Using MACE 0.3.16 with MACE-MPA-0+D3(BJ), I calculated the defect formation energy and maximum shift of a host atom of 6 point defects in crystals that contain selenium, as listed below.

| crystal | crystal structure | defect | defect formation energy (eV) | max. shift of a host atom (Å) |
|---|---|---|---|---|
| Bi2Sb2Te3Se3 | – | Se vacancy (next to 3 Bi and 3 Sb), sheet, cell of 19 atoms | 1.930 | 0.2 |
| Hf3TiSe4S4 | P3m1 | Se vacancy (site 3 of 4), cell of 47 atoms | 2.102 | 0.2 |
| Cd2TeSe | R3m | Cd-on-Te antisite (site 2 of 2), cell of 32 atoms | 2.359 | 0.3 |
| GaSe | – | Se-on-Ga antisite, sheet, cell of 36 atoms | 3.693 | 0.4 |
| La4Se3O4 | Amm2 | La vacancy (site 2 of 3), cell of 32 atoms | 9.136 | 0.5 |
| WMoSe3S | Cm | Mo interstitial, cell of 25 atoms | 1.905 | 1.0 |

Across these crystals, knowing the maximum shift of a host atom told little about the defect formation energy. All defects were treated as neutral, with energies referenced to exchanging atoms with the pure elements.